## Computed mean nearest-neighbour distance and density of crystals that contain arsenic

For 10 crystals that contain arsenic we calculated the mean nearest-neighbour distance and density with PET-OMat-S+D3(BJ) in UPET, and the table collects the results. We didn't compute the mean atomic mass. It is set by the formula of each crystal.

```
crystal     structure  mean nearest-neighbour distance (Å)  density (g/cm³)  mean atomic mass (u)
Ba4As2O        I4/mmm                               2.9028              5.1                 102.2
In3SbAsP           Cm                               2.6289              5.4                  95.4
GaInAs2           R3m                               2.5092              5.4                  83.6
Ga4InSbAs4        R3m                               2.4965              5.4                  81.5
AlGaInAs3          Pm                               2.4852              4.9                  72.7
Al3In2As5         R3m                               2.4867              4.6                  68.5
Ga5InAs3P3       P3m1                               2.4030              4.8                  65.1
Al5Ga2As7          C2                               2.4548              4.2                  57.1
Al5GaAs6         P3m1                               2.4547              4.0                  54.5
GaBAsN           Amm2                               1.6806              4.3                  42.4
```

In general, a higher mean atomic mass comes with a larger mean nearest-neighbour distance in this table, with some exceptions. AlGaInAs3 and Al3In2As5 go against the trend. AlGaInAs3 has the higher mean atomic mass of the two (72.7 u versus 68.5 u), but its mean nearest-neighbour distance of 2.4852 Å is smaller than the 2.4867 Å we get for Al3In2As5. The mean nearest-neighbour distance is largest for Ba4As2O (2.9028 Å) and smallest for GaBAsN (1.6806 Å).